**Results for crystals of space group Ibam: maximum atomic spin moment, volume per atom and formation energy**

Below are 9 crystals of space group Ibam with their maximum atomic spin moment, volume per atom and formation energy, each calculated with PBE using VASP. PBE tends to give slightly larger volumes than measurement, and correspondingly slightly lower densities.

```
crystal      max. spin moment of an atom (μB)  volume per atom (Å³)  formation energy (eV/atom)
Y2Ni3Si2Ge3                              0.00                 15.98                       −0.69
Zr2Co4Si5                                0.00                 13.36                       −0.57
Na3VP2                                   0.18                 21.77                       −0.44
La2CrGa5Co2                              3.10                 18.65                       −0.40
Lu2FeC4                                  0.00                 12.16                       −0.33
Nb4Cr2Ge5                                1.46                 15.67                       −0.29
K2VPbAs2                                 1.33                 30.36                       −0.26
Sc2VC4                                   0.33                 11.54                       −0.25
Sc4Mn2In5                                3.11                 21.57                       −0.19
```

Compare La2CrGa5Co2 and Sc4Mn2In5. Their maximum atomic spin moments almost agree, 3.10 μB against 3.11 μB, but their formation energies differ clearly, −0.40 eV/atom against −0.19 eV/atom. As a rule, the formation energy is higher where the maximum atomic spin moment is larger, with some exceptions. One exception involves La2CrGa5Co2 and Sc2VC4. The maximum atomic spin moment of La2CrGa5Co2 (3.10 μB) exceeds that of Sc2VC4 (0.33 μB), while its formation energy (−0.40 eV/atom) is lower than that of Sc2VC4 (−0.25 eV/atom).